# The effective electron mass, effective hole mass and formation energy of crystals that contain tantalum

Each of the 7 crystals that contain tantalum in the table has its effective electron mass, effective hole mass and formation energy from a calculation with r2SCAN, run in the unnamed plane-wave code.

| crystal | structure | electron mass (mₑ) | hole mass (mₑ) | formation energy (eV/atom) |
|---|---|---|---|---|
| LaTaO4 | P-4m2 | 0.9 | 3.621 | -3.1540 |
| Ba2Sr3Ta2Nb2O15 | P3m1 | 0.8 | 1.485 | -3.2636 |
| Ta3NbGa4O16 | I-42m | 0.6 | 1.337 | -2.5847 |
| TaPb2BiO6 | Amm2 | 0.6 | 0.648 | -1.8284 |
| Ca2TaN3 | C2/m | 0.4 | 0.548 | -1.4518 |
| Ta2S5 | C2/c | 0.3 | 0.443 | -0.9453 |
| Ba2TaAsO6 | Fm-3m | 0.7 | 0.324 | -2.6745 |

In general, the formation energy is lower where the effective electron mass is larger, though not in every case. Compare LaTaO4 with Ba2Sr3Ta2Nb2O15: a larger effective electron mass for LaTaO4 (0.9 mₑ against 0.8 mₑ) comes with a higher formation energy (-3.1540 eV/atom against -3.2636 eV/atom). The highest formation energy belongs to Ta2S5 (-0.9453 eV/atom), the lowest formation energy to Ba2Sr3Ta2Nb2O15 (-3.2636 eV/atom).